I calculated the density, effective electron mass and effective hole mass for 6 crystals that contain copper with LDA, using GPAW, and list the results below.

```
crystal      structure  density (g/cm³)  electron mass (mₑ)  hole mass (mₑ)
GaCuS2           I-42d            4.557               0.122            0.32
Mg2AlCuTe4       I-42m            4.656               0.140            0.44
Al3CuAs2S2       P-4m2            3.738               0.205            0.42
ZnCu2SiS4        I-42m            4.239               0.211            0.47
Al3CuAs2Te2      P-4m2            4.724               0.375            0.26
Cu3AgO2           Cmce            6.901               0.803            0.30
```

Cu3AgO2 has the highest density in the table, at 6.901 g/cm³, and Al3CuAs2S2 the lowest, at 3.738 g/cm³. Where the effective hole mass is larger, the density tends to be lower. The tendency does not hold for Mg2AlCuTe4 and GaCuS2. Although Mg2AlCuTe4 has the larger effective hole mass, 0.44 mₑ compared with 0.32 mₑ, its density of 4.656 g/cm³ is higher than the 4.557 g/cm³ of GaCuS2. I find a mean density of 4.178 g/cm³ for the 3 crystals that contain sulfur and of 5.427 g/cm³ for the remainder.